**Calculated density and volume per atom for crystals of space group Fm-3m that contain nickel**

Here are 12 crystals of space group Fm-3m that contain nickel. The columns show density and volume per atom. These are calculated values. The method is PET-OMat-S, and the program is UPET. The mean atomic mass is known from the formula alone. The calculations do not produce it.

| crystal | density (g/cm³) | mean atomic mass (u) | volume per atom (Å³) |
|---|---|---|---|
| MnNi6O8 | 5.94 | 36 | 9.966 |
| Sr2NiMoO6 | 5.62 | 43 | 12.580 |
| CaLaNi2S6 | 4.35 | 49 | 18.667 |
| Ba2NiMoO6 | 6.43 | 53 | 13.569 |
| SrLaNi2S6 | 4.69 | 54 | 19.003 |
| Ni20Sn3B6 | 8.72 | 55 | 10.475 |
| La2MnNiS6 | 4.99 | 58 | 19.409 |
| BaLaNi2S6 | 4.99 | 59 | 19.495 |
| Sr2NiWS6 | 4.84 | 61 | 20.913 |
| GaNi3 | 8.92 | 61 | 11.440 |
| MnNi6Sn | 9.00 | 66 | 12.133 |
| In2Ni6C | 9.04 | 66 | 12.115 |

- The density and the volume per atom tend to move in opposite directions. A higher density usually comes with a smaller volume per atom.
- MnNi6Sn and MnNi6O8 break this trend. MnNi6Sn has the higher density of the two, 9.00 g/cm³ against 5.94 g/cm³. Yet its volume per atom is larger: 12.133 Å³ against 9.966 Å³.
- MnNi6Sn is the denser crystal, although its atoms have more room. The mean atomic mass settles it. It is 66 u for MnNi6Sn and 36 u for MnNi6O8. Density equals mean atomic mass over volume per atom. The larger mass outweighs the larger volume.
- Consider CaLaNi2S6 18.667 Å³, SrLaNi2S6 19.003 Å³, BaLaNi2S6 19.495 Å³. One element is replaced by the next in its group. The volume per atom goes up each time.

Some crystals in this list exist only on paper. Whether the others can all be made is not shown by these calculations.